### A table of elastic constant C33, longitudinal speed of sound and formation energy for crystals of space group R3m that contain nitrogen

All the values in the table below come from calculations, not measurements: PET-MAD-S 1.6+D3(BJ) in UPET 0.3.1 was used to work out the elastic constant C33, longitudinal speed of sound and formation energy of 8 crystals of space group R3m that contain nitrogen.

| crystal | C33 (GPa) | longitudinal speed of sound (km/s) | formation energy (eV/atom) |
|---|---|---|---|
| Sc4GaN5 | 264.6 | 7.4 | −1.646 |
| Y2ScInN4 | 342.0 | 7.1 | −1.595 |
| BaSrCa2N2Cl2 | 107.0 | 5.2 | −1.798 |
| YInN2 | 203.8 | 5.5 | −0.916 |
| AlGa3TlN5 | 389.6 | 6.5 | −0.517 |
| ZnSiN2 | 387.3 | 8.2 | −0.739 |
| Al2PN | 298.7 | 8.8 | −0.827 |
| ScInN2 | 237.5 | 6.2 | −1.032 |

The highest formation energy in this table is that of AlGa3TlN5, −0.517 eV/atom, while the lowest is that of BaSrCa2N2Cl2, −1.798 eV/atom. Broadly speaking, where the formation energy is higher, the elastic constant C33 is higher as well. Compare YInN2 with Sc4GaN5. Although YInN2 has the higher formation energy of the two (−0.916 eV/atom and −1.646 eV/atom), its elastic constant C33 of 203.8 GPa is lower than the 264.6 GPa of Sc4GaN5.